A table of elastic constant C12 and elastic constant C13 for crystals that contain phosphorus

I calculated the elastic constant C12 and elastic constant C13 of 9 crystals that contain phosphorus with PBE+D3(BJ), using SIESTA 5.4.2, and the values are collected below.

\begin{tabular}{lrr}
\hline
crystal & C12 (GPa) & C13 (GPa) \\
\hline
Ga4SbAsP2 (P-42m) & 47 & 47.22 \\
Al2AsP (R3m) & 50 & 40.18 \\
Ba3ZnP2S (P4/mmm) & 36 & 9.89 \\
KPb2PCl2 (P-6m2) & 27 & 22.97 \\
InBSbP (R3m) & 38 & 35.24 \\
Mg2PCl (R3m) & 44 & 19.53 \\
BaLiP (P-62m) & 33 & 29.35 \\
InBAsP (R3m) & 44 & 43.47 \\
LuTlPI (R3m) & 18 & 12.60 \\
\hline
\end{tabular}

Al2AsP has the highest elastic constant C12 in the table (50 GPa), and LuTlPI has the lowest elastic constant C12 (18 GPa). As a tendency, I see a higher elastic constant C12 in the crystals whose elastic constant C13 is higher. KPb2PCl2 and Ba3ZnP2S go against this. KPb2PCl2 has the higher elastic constant C13 of the two (22.97 GPa against 9.89 GPa), but its elastic constant C12 of 27 GPa is lower than the 36 GPa of Ba3ZnP2S.